The following table summarises calculated minimum direct gaps for 15 crystals of space group P3m1 that contain nitrogen, obtained with PBEsol in GPAW. The crystal structures used here had been relaxed beforehand with PBE. The column for the mean atomic mass requires no calculation, as its values are determined by the chemical formula alone.

| crystal | mean atomic mass (u) | minimum direct gap (eV) |
|---|---|---|
| AlGa4InN6 | 42 | 0.9 |
| Sc3AlIn2N6 | 40 | 1.5 |
| AlBN2 | 16 | 4.8 |
| ScAl2BN4 | 21 | 2.3 |
| Al3InB2N6 | 25 | 1.0 |
| GaSbN2 | 55 | 0.7 |
| Ga2InN3 | 49 | 0.2 |
| Al3GaB2N6 | 21 | 3.4 |
| GaAl3N4 | 26 | 3.2 |
| Sc2GaN3 | 34 | 2.0 |
| GaInN2 | 53 | 0.2 |
| AlInB2N4 | 27 | 0.6 |
| B2PN | 17 | 0.9 |
| TiCdSbN | 74 | 0.8 |
| ScGaInN3 | 45 | 0.9 |

Taking the 7 crystals that contain indium as one group, their mean minimum direct gap comes to 0.8 eV, against 2.3 eV for all other crystals in the table. In these crystals, a larger minimum direct gap generally goes along with a lower mean atomic mass. Comparing GaAl3N4 with B2PN shows a departure from the tendency: GaAl3N4 has the larger minimum direct gap (3.2 eV versus 0.9 eV) but the higher mean atomic mass (26 u versus 17 u).